We calculated elastic constant C33 and Poisson's ratio for 11 crystals of two elements with SevenNet-0 in SevenNet, and the results are collected in the table below.

| crystal | C33 (GPa) | Poisson's ratio |
|---|---|---|
| Mn2Mo (P6_3/mmc) | 291 | 0.409 |
| Hf3Au4 (R-3) | 192 | 0.441 |
| NbC (WC type) | 593 | 0.302 |
| Ta3Cu2 (I4/mmm) | 229 | 0.442 |
| CdPd (P4/mmm) | 125 | 0.419 |
| SiGe3 (P-4m2) | 90 | 0.322 |
| Ni3Ir (R-3m) | 433 | 0.362 |
| WN (WC type) | 783 | 0.387 |
| FeCo4 (I4/mmm) | 237 | 0.280 |
| In4C3 (R-3m) | 242 | 0.332 |
| Mg3Bi2 (P-3m1) | 51 | 0.349 |

For elastic constant C33, the range runs from 51 GPa for Mg3Bi2 up to 783 GPa for WN. Knowing the elastic constant C33 of a crystal here tells you little about its Poisson's ratio.